# Mean nearest-neighbour distance, formation energy and effective electron mass across crystals that contain indium

Below are 6 crystals that contain indium. For each one, the table gives mean nearest-neighbour distance, formation energy and effective electron mass. The values come from PBE calculations in Quantum ESPRESSO.

| crystal | structure | mean nearest-neighbour distance (Å) | formation energy (eV/atom) | electron mass (mₑ) |
|---|---|---|---|---|
| MgZnIn4S8 | F-43m | 2.499 | -0.724 | 0.1 |
| GaInBN3 | P3m1 | 1.788 | 0.000 | 0.2 |
| Al3Ga4InO12 | R3 | 1.922 | -2.161 | 0.3 |
| GaInB2N4 | P-42m | 1.757 | -0.162 | 0.3 |
| InBN2 | R3m | 1.713 | 0.199 | 0.2 |
| ScInO3 | C2/m | 2.066 | -2.483 | 0.4 |

The formation energy ranges from -2.483 eV/atom for ScInO3 to 0.199 eV/atom for InBN2. Mean nearest-neighbour distance and formation energy tend to move in opposite directions. Where the mean nearest-neighbour distance is larger, the formation energy is usually lower. Compare MgZnIn4S8 with Al3Ga4InO12. MgZnIn4S8 has the larger mean nearest-neighbour distance: 2.499 Å against 1.922 Å. Its formation energy is higher, though: -0.724 eV/atom against -2.161 eV/atom. 3 crystals here contain boron. Their mean formation energy is 0.012 eV/atom. For the others, it is -1.789 eV/atom.